# Crystals that contain cadmium: band gap and effective electron mass

Calculations with PBE in Quantum ESPRESSO 7.5 provided the band gap and effective electron mass of 8 crystals that contain cadmium, which are summarized in the table below. Unlike the other columns, the mean atomic mass is taken from the formula and not from the calculations.

```
crystal      structure  band gap (eV)  electron mass (mₑ)  mean atomic mass (u)
Mg8ZnCdO10        C2/m            2.6                0.32                  26.6
CsCdIF2           Pmmm            2.2                0.37                  82.0
Mg2Zn2CdO5          Cm            1.1                0.22                  37.2
Cd2SiSnO6           R3            0.7                0.19                  46.8
CdPbSeS            R3m            0.7                0.22                 107.7
Cd7SeS6            R3m            0.6                0.10                  75.6
AlGaCd3SnO8         Cm            0.6                0.18                  48.6
MgZnCd2O4         P3m1            0.4                0.11                  47.3
```

The largest band gap in the table belongs to Mg8ZnCdO10, at 2.6 eV, and the smallest to MgZnCd2O4, at 0.4 eV. The band gap and the effective electron mass tend to rise together: a larger band gap usually comes with a larger effective electron mass. An exception is found in Mg8ZnCdO10 and CsCdIF2. The band gap is 2.6 eV for Mg8ZnCdO10 and 2.2 eV for CsCdIF2, so Mg8ZnCdO10 has the larger band gap, while its effective electron mass, 0.32 mₑ, is smaller than that of CsCdIF2, 0.37 mₑ.